## Results for crystals of space group Cmm2: volume per atom and minimum optical phonon frequency

Below are calculated values for 15 crystals of space group Cmm2. The table gives the volume per atom and minimum optical phonon frequency, computed with PET-MAD-S 1.6 in UPET 0.3.1. Unlike the other columns, the mean atomic mass was not calculated. It is taken from the formula.

| crystal | mean atomic mass (u) | volume per atom (Å³) | min. optical phonon at Γ (cm⁻¹) |
|---|---|---|---|
| Hf3Ge2PbC2 | 113.99 | 21.427 | 31.42 |
| HfSi3Ge2C2 | 54.00 | 16.039 | 73.11 |
| TaSi3Ge2C2 | 54.31 | 15.661 | −69.00 |
| Zr3Ge2PbC2 | 81.27 | 21.888 | 36.16 |
| Zn3Cd3Se2C2 | 71.53 | 18.602 | −30.25 |
| Nb2WMo | 116.40 | 16.967 | 82.54 |
| Cu3AsSe2S2 | 60.95 | 19.652 | −51.47 |
| Mg5Cd3S8 | 44.70 | 23.652 | 54.42 |
| WSiGe2O8 | 40.43 | 9.537 | 163.99 |
| Ta2MoO8 | 53.26 | 13.827 | −338.27 |
| In5B3N8 | 44.91 | 11.269 | −298.84 |
| Zn3Cd3C2S2 | 62.15 | 17.542 | 21.44 |
| Ta2Si2Ge3C | 81.00 | 16.558 | 37.61 |
| Sc3In5N8 | 51.31 | 15.227 | 98.12 |
| SiGe2SnO8 | 35.00 | 9.586 | 162.54 |

The minimum optical phonon frequency does not follow the mean atomic mass in any clear way here. Of the crystals in the table, 3 contain tantalum. They average −123.22 cm⁻¹ in minimum optical phonon frequency. The remaining crystals average 28.60 cm⁻¹. Compare Mg5Cd3S8 (mean atomic mass 44.70 u, minimum optical phonon frequency 54.42 cm⁻¹) with In5B3N8 (mean atomic mass 44.91 u, minimum optical phonon frequency −298.84 cm⁻¹). The mean atomic masses nearly match, the minimum optical phonon frequencies do not. WSiGe2O8 has the highest minimum optical phonon frequency in the table, 163.99 cm⁻¹. Ta2MoO8 has the lowest, −338.27 cm⁻¹.

A negative phonon frequency in the table is an imaginary one. It indicates that the crystal is not stable in the structure given.